# Crystals of two elements: densities of states near the Fermi level

Using ABINIT with LDA, we calculated the densities of states near the Fermi level of 12 crystals of two elements. The table summarises these values. Before these calculations, the structures were relaxed with a different method, PBEsol. The mean atomic mass is simply worked out from the formula, so it is not a result of the calculations.

| crystal | mean atomic mass (u) | DOS within 0.2 eV of the Fermi level (states/eV per atom) |
|---|---|---|
| AlPd (P2_13) | 66.7 | 0.267 |
| HfC (P6_3/mmc) | 95.3 | 0.091 |
| SiC (rock salt) | 20.0 | 0.141 |
| GeSn (Imm2) | 95.7 | 0.118 |
| NbAl3 (I4/mmm) | 43.5 | 0.135 |
| TiCu (Pnma) | 55.7 | 1.215 |
| AlRu (P2_13) | 64.0 | 0.758 |
| WO2 (rutile) | 71.9 | 0.253 |
| GaPd (P2_13) | 88.1 | 0.270 |
| PtBi (CsCl type) | 202.0 | 0.423 |
| MgH2 (fluorite) | 8.8 | 0.088 |
| TiCu (P4/nmm) | 55.7 | 0.600 |

For the density of states near the Fermi level, the two extremes are TiCu (Pnma), at 1.215 states/eV per atom, and MgH2, at 0.088 states/eV per atom. For this set of crystals, the mean atomic mass and the density of states near the Fermi level vary without any clear link between them.